The table lists the bulk moduli of 8 crystals that contain lithium, calculated with PBEsol in the unnamed code. Only the mean atomic mass is taken directly from the formula.

| crystal | structure | bulk modulus (GPa) | mean atomic mass (u) |
|---|---|---|---|
| LiInTe2 | chalcopyrite | 26 | 94.2 |
| LiB | Imma | 35 | 8.9 |
| Li2S | antifluorite | 42 | 15.3 |
| LiGeN | P6_3mc | 72 | 31.2 |
| Li2O2 | P6_3/mmc | 76 | 11.5 |
| Li2O | antifluorite | 83 | 10.0 |
| Li2MnO3 | C2/m | 123 | 19.5 |
| LiNbO3 | R-3c | 152 | 29.6 |

Of the crystals listed, LiNbO3 has the highest bulk modulus, at 152 GPa, and LiInTe2 the lowest bulk modulus, at 26 GPa. No evident pattern links the mean atomic mass to the bulk modulus among these crystals.